# The distance to the site's neighbours, maximum atomic spin moment and change in volume per atom of point defects in crystals that contain selenium

For 11 point defects in crystals that contain selenium, the table gives the distance to the site's neighbours, maximum atomic spin moment and change in volume per atom as PBEsol calculations in the unnamed code yield them.

```
crystal	crystal structure	defect	mean distance to neighbours (Å)	max. spin moment of an atom (μB)	change in volume (%)
PbSe	rock salt	3.7% Hf	2.7115	0.0	-0.85
Na2H6SeSO10	P1	Pb-doped, cell of 40 atoms	2.5949	0.2	1.47
MgMnCr4Se8	F-43m	Ti-doped, cell of 28 atoms	2.5709	4.0	-0.14
MnGa2Se4	I-4	Cr-doped, cell of 35 atoms	2.4649	4.2	0.32
Ga2HgSe4	I-4	Sb-doped, cell of 35 atoms	2.6479	0.2	1.04
ZnSe	zinc blende	Fe-doped, cell of 54 atoms	2.4090	3.2	-0.11
Mg2Cd2Te3Se	C2	5.56% Sb	2.7824	0.2	-0.02
RbCeSeO	Pmm2	12.5% As, +1.2% biaxial strain in the (001) plane	2.8322	0.7	0.21
Gd2SeO2	P-3m1	8.33% F	2.4135	6.7	0.83
Li2In2SeS3	C2	16.7% P	2.5381	0.4	0.86
InCuSe2	I-42d	Ti-doped, cell of 32 atoms	2.4688	0.6	-1.06
```

Gd2SeO2 with 8.33% F has the largest maximum atomic spin moment in the table, 6.7 μB, and PbSe with 3.7% Hf the smallest, 0.0 μB. As a rule, the crystals with the larger maximum atomic spin moment show the smaller distance to the site's neighbours. RbCeSeO with 12.5% As and Pb-doped Na2H6SeSO10 run against this trend: RbCeSeO with 12.5% As has the larger maximum atomic spin moment (0.7 μB against 0.2 μB), yet its distance to the site's neighbours is larger, 2.8322 Å against 2.5949 Å. We also find the reverse behaviour for Ti-doped MgMnCr4Se8 and Ti-doped InCuSe2: the maximum atomic spin moment of Ti-doped MgMnCr4Se8 (4.0 μB) is larger than that of Ti-doped InCuSe2 (0.6 μB), but the distance to the site's neighbours of Ti-doped MgMnCr4Se8 (2.5709 Å) is larger than that of Ti-doped InCuSe2 (2.4688 Å).